This report covers 9 silver vacancies. For each of them I calculated the outward shift of the neighbours, maximum shift of a host atom, density of states near the Fermi level and defect formation energy with PBE in the unnamed code, and the table gives the values.

| crystal | crystal structure | defect | mean outward shift of neighbours (Å) | max. shift of a host atom (Å) | DOS within 0.4 eV of the Fermi level (states/eV per atom) | defect formation energy (eV) |
|---|---|---|---|---|---|---|
| Ag2F | CdI2 type | Ag vacancy, cell of 26 atoms | 0.067 | 0.09 | 0.12 | −0.5 |
| Ag3Sb | Pmmn | Ag vacancy (site 1 of 2), cell of 31 atoms | −0.025 | 0.08 | 0.26 | 0.0 |
| AlAg | Pmmn | Ag vacancy, −1.2% biaxial strain in the (010) plane, cell of 31 atoms | −0.059 | 0.11 | 0.28 | 0.7 |
| CuAg11Sn4 | Fmm2 | Ag vacancy (site 4 of 5), cell of 31 atoms | −0.035 | 0.07 | 0.29 | 0.3 |
| LiAg | P3m1 | Ag vacancy (site 1 of 2), cell of 35 atoms | −0.032 | 0.05 | 0.35 | 0.9 |
| In2Ag | I4/mcm | Ag vacancy, cell of 23 atoms | −0.097 | 0.11 | 0.44 | 0.3 |
| NiAgO2 | R-3m | Ag vacancy, cell of 27 atoms | 0.087 | 0.09 | 0.47 | 0.3 |
| AgO | P4_2/mmc | Ag vacancy, cell of 31 atoms | 0.241 | 0.25 | 0.48 | 0.8 |
| Ag2O | CdI2 type | Ag vacancy, cell of 26 atoms | 0.157 | 0.16 | 0.62 | 1.3 |

I find the highest defect formation energy for the Ag vacancy in Ag2O, at 1.3 eV, and the lowest defect formation energy for the Ag vacancy in Ag2F, at −0.5 eV. I see a general tendency for a higher density of states near the Fermi level to go with a higher defect formation energy.

The trend does not hold for the Ag vacancy in In2Ag and the Ag vacancy in AlAg. Although the density of states near the Fermi level of the Ag vacancy in In2Ag is higher (0.44 states/eV per atom compared with 0.28 states/eV per atom), its defect formation energy of 0.3 eV is lower than the 0.7 eV of the Ag vacancy in AlAg. I see a further case with the Ag vacancy in NiAgO2 and the Ag vacancy in LiAg: the Ag vacancy in NiAgO2 has the higher density of states near the Fermi level (0.47 states/eV per atom, compared with 0.35 states/eV per atom for the Ag vacancy in LiAg), but its defect formation energy is lower, at 0.3 eV against 0.9 eV. For the 3 entries that contain oxygen, I get a mean defect formation energy of 0.8 eV. The other crystals give a mean of 0.3 eV.

The defects are neutral, and their energies are for atoms exchanged with the pure elements.